For 14 films that contain oxygen, the surface energy, band gap, ionisation energy and electron affinity were calculated with PBE using the unnamed code and are given below.

```
crystal,crystal structure,film,surface energy (J/m²),band gap (eV),ionisation energy (eV),electron affinity (eV)
AgReO4(001),I4_1/a,5.8 Å,0.134,2.5,7.47,5.00
TiO2(001),Pnma,18.1 Å,0.733,2.5,6.58,4.08
LaAgSO(100),P4/nmm,16.4 Å,0.778,1.1,4.01,2.89
LiLaTiO4(100),P4/nmm,9.4 Å,0.806,2.3,4.96,2.67
BaSb2O6(11-20),P-31m,5.4 Å,0.806,2.5,6.23,3.74
KLaHf2O6(100),Imm2,5.9 Å,0.859,3.4,5.26,1.87
Y2Si2O7(110),C2/m,5.4 Å,1.013,3.7,6.09,2.41
AlGaTeO6(100),P-42_1m,9.1 Å,1.103,1.2,7.77,6.61
HfO2(110),P4_2/mnm,10.4 Å,1.114,2.7,6.91,4.17
LiTaO3(11-20),R3c,7.8 Å,1.254,3.2,7.02,3.87
Al2O3(001),C2/m,16.5 Å,1.422,2.8,6.54,3.72
YTaO4(001),P2_1,5.4 Å,1.657,2.4,3.57,1.21
MgO(110),rock salt,10.4 Å,2.142,2.0,4.65,2.60
SiO2(001),P4_2/mnm,4.0 Å,2.815,2.0,7.01,5.05
```

The surface energy shows no clear dependence on the electron affinity among these crystals. Values of surface energy extend from 0.134 J/m², calculated for AgReO4(001), up to 2.815 J/m², calculated for SiO2(001). AgReO4(001) and SiO2(001) have nearly the same electron affinity (5.00 eV and 5.05 eV), but clearly different values of surface energy (0.134 J/m² and 2.815 J/m²).